The volume per atom and density of crystals that contain zirconium

The table below lists the volume per atom and density of 8 crystals that contain zirconium, as calculated with PET-OMat-S in UPET. The mean atomic mass given in the table was not a result of the calculations but followed from the chemical formula.

```
crystal	volume per atom (Å³)	mean atomic mass (u)	density (g/cm³)
ZrTi3O8 (I-42m)	10.558	30	4.76
ZrSn3O8 (I-42m)	11.860	48	6.71
Zr2HfNbO8 (R-3m)	10.968	48	7.34
Zr2HfO6 (I4/mmm)	11.069	51	7.62
Zr2TaMoC4 (C2/m)	11.797	63	8.93
ZrSnSe2S2 (Cmmm)	25.633	72	4.66
Zr2InNi2 (P4/mbm)	17.319	83	7.95
ZrHfMo2Si2 (Pmc2_1)	16.789	86	8.54
```

The largest volume per atom in the table was that of ZrSnSe2S2 (25.633 Å³), and the smallest was that of ZrTi3O8 (10.558 Å³). On the whole, where the mean atomic mass was higher, the volume per atom was larger too. This tendency did not hold for ZrHfMo2Si2 and ZrSnSe2S2. Although ZrHfMo2Si2 had the higher mean atomic mass (86 u against 72 u), its volume per atom of 16.789 Å³ was smaller than the 25.633 Å³ of ZrSnSe2S2. Averaged over the 4 crystals that contain oxygen, the volume per atom was 11.114 Å³, and over the remaining ones 17.884 Å³.